A survey of band gap and formation energy in crystals of space group Cm

Calculations with r2SCAN in GPAW supplied the band gap and formation energy for the 9 crystals of space group Cm listed here. The mean atomic mass in the table is not a result of the calculations. It follows directly from the chemical formula.

```
crystal       band gap (eV)  formation energy (eV/atom)  mean atomic mass (u)
MgVAsO6               2.542                       -2.11                  27.4
Y3Sc4N7               0.482                       -2.04                  38.9
Al2InAsP2             1.848                       -0.60                  50.9
In3Cu5O4              0.000                       -0.51                  60.5
Al5Ga3Sb3As5          0.687                       -0.42                  67.7
WMo2N3                0.000                       -0.41                  69.6
TaW3Si7Ge             0.000                       -0.27                  83.5
W4Si5Ge3              0.000                       -0.12                  91.1
ZnCdHgTe3             0.730                       -0.45                 126.9
```

The table points to an inverse tendency: the band gap mostly declines as the formation energy grows. The trend fails for Al5Ga3Sb3As5 against In3Cu5O4: Al5Ga3Sb3As5 leads in formation energy (-0.42 eV/atom against -0.51 eV/atom), but its band gap is larger (0.687 eV against 0.000 eV).

One more counterexample is found in ZnCdHgTe3 and Y3Sc4N7. Even though ZnCdHgTe3 has the higher formation energy of the two (-0.45 eV/atom versus -2.04 eV/atom), the band gap of ZnCdHgTe3 is larger, at 0.730 eV compared with 0.482 eV. A mean band gap of 1.692 eV is found for the 3 entries that contain arsenic, compared with 0.202 eV for the rest.